Maximum gap near the Fermi level and maximum atomic spin moment, computed for point defects in crystals that contain oxygen

Below you'll find the maximum gap near the Fermi level and maximum atomic spin moment of 14 point defects in crystals that contain oxygen. Everything was calculated in the unnamed plane-wave code at the B3LYP level. The structures themselves were relaxed beforehand with PBEsol.

```
crystal     crystal structure                               defect  max. gap near the Fermi level (eV)  max. spin moment of an atom (μB)
WMoO6                  P4/nmm            N-doped, cell of 32 atoms                                 0.5                             0.609
MgZn3O4                 P-4m2            P-doped, cell of 32 atoms                                 0.7                             0.289
ZrTi3O8                    P2            P-doped, cell of 24 atoms                                 1.2                             0.369
Ti2AlCuO6                  R3         Al vacancy, cell of 39 atoms                                 1.3                             0.741
MnSeO4                   Cmcm  Mn-on-Se antisite, cell of 36 atoms                                 1.4                             3.989
InGaZnO4                  R3m           Cd-doped, cell of 28 atoms                                 1.8                             0.402
Si3GeO8                  Immm           Bi-doped, cell of 48 atoms                                 2.2                             0.160
MgCr2O4              I4_1/amd  Cr-on-Mg antisite, cell of 28 atoms                                 2.4                             2.879
Fe2TeSO8F2                 C2           Ni-doped, cell of 28 atoms                                 2.7                             3.988
ScAlGa2O6                  R3         Al vacancy, cell of 39 atoms                                 4.0                             0.493
Si2N2O                 Cmc2_1         Si vacancy, cell of 29 atoms                                 4.0                             0.602
ScInSi2O7                  C2           Zn-doped, cell of 44 atoms                                 4.9                             0.190
LaYAl2O6                  R32         Al vacancy, cell of 39 atoms                                 5.2                             0.505
KBe2BO3F2                 R32          F vacancy, cell of 35 atoms                                 5.6                             0.056
```

Of all the crystals listed, the F vacancy in KBe2BO3F2 comes out with the largest maximum gap near the Fermi level, 5.6 eV, while N-doped WMoO6 has the smallest, 0.5 eV. If you try to line up maximum gap near the Fermi level against maximum atomic spin moment here, no pattern really shows up.